## The effective electron masses of crystals of space group R3

The following table gathers calculated effective electron masses for 10 crystals of space group R3. The calculations were performed in Quantum ESPRESSO 7.5 at the PBE level. The mean atomic mass is not a result of the calculations but follows directly from the chemical formula.

```
crystal    mean atomic mass (u)  electron mass (mₑ)
K2BiSbO6                  50.49               0.524
Al3InO6                   29.18               0.348
NaNbWO6                   43.97               1.002
Mg2SiSnO6                 29.14               0.374
Mg2ZrGeO6                 30.85               0.535
HfZn2SnO6                 52.40               0.287
ZnCdSn2O6                 51.12               0.164
NaTiAgWO6                 45.86               1.219
LiSn2SbO6                 46.21               1.622
Sn3PO4F3                  46.19               0.873
```

Within this table, the effective electron mass and the mean atomic mass show no clear relation to one another.